Mean nearest-neighbour distance, bulk modulus and shear modulus of crystals of 5 elements

Calculations with SevenNet-l3i5 in SevenNet 0.13.0 were carried out for 17 crystals of 5 elements. The table lists the resulting mean nearest-neighbour distance, bulk modulus and shear modulus. Unlike the other columns, the mean atomic mass came directly from the composition.

| crystal | structure | mean nearest-neighbour distance (Å) | bulk modulus (GPa) | shear modulus (GPa) | mean atomic mass (u) |
|---|---|---|---|---|---|
| Ce4Fe2IrRuSi4 | I-42m | 2.6035 | 80.26 | 31.71 | 90 |
| AlGa3In2Sb3As3 | P1 | 2.5920 | 47.70 | 20.82 | 88 |
| Al12Ni2Rh6Ir3Ru | Fmm2 | 2.5706 | 196.19 | 52.24 | 72 |
| Zn3CdTe2SeS | Amm2 | 2.5256 | 50.27 | 18.37 | 84 |
| Ta2NbCo3SiGe2 | Amm2 | 2.4554 | 205.34 | 68.24 | 89 |
| TaNb2Co3SiGe2 | Amm2 | 2.4552 | 204.88 | 68.78 | 80 |
| AlGa2In2As2P3 | Cm | 2.4460 | 60.73 | 34.47 | 64 |
| Co3Ni3Sn4Te3S | Cm | 2.4234 | 53.00 | 23.47 | 89 |
| Ba4ZrHf2SnO12 | I4/mmm | 2.2717 | 152.18 | 92.99 | 65 |
| Zr4TaNbW2C8 | P-1 | 2.2510 | 279.86 | 147.51 | 69 |
| MgZnCdS2O | Cmc2_1 | 2.2462 | 64.14 | 19.54 | 47 |
| BaSrHfTiO6 | P4_2/mmc | 2.1845 | 162.77 | 97.49 | 55 |
| TaNbAl2Pb4O12 | I4/mmm | 2.1099 | 168.13 | 92.74 | 67 |
| Mg2Zn2Cd2SO5 | Cm | 2.0609 | 92.58 | 28.38 | 43 |
| LaYTaNbO8 | P2 | 2.0080 | 130.09 | 56.81 | 52 |
| ScInSiGeO7 | P1 | 1.7682 | 138.90 | 53.88 | 34 |
| SiGe2CN4O2 | P1 | 1.5884 | 106.43 | 78.44 | 27 |

The shear modulus was highest for Zr4TaNbW2C8 (147.51 GPa) and lowest for Zn3CdTe2SeS (18.37 GPa). In most cases, the crystals with the higher bulk modulus also showed the higher shear modulus.

Against the tendency, Al12Ni2Rh6Ir3Ru shows a higher bulk modulus than SiGe2CN4O2 (196.19 GPa vs. 106.43 GPa), while its shear modulus is lower (52.24 GPa vs. 78.44 GPa). The 4 crystals that contain sulfur had a mean shear modulus of 22.44 GPa, the others one of 68.93 GPa.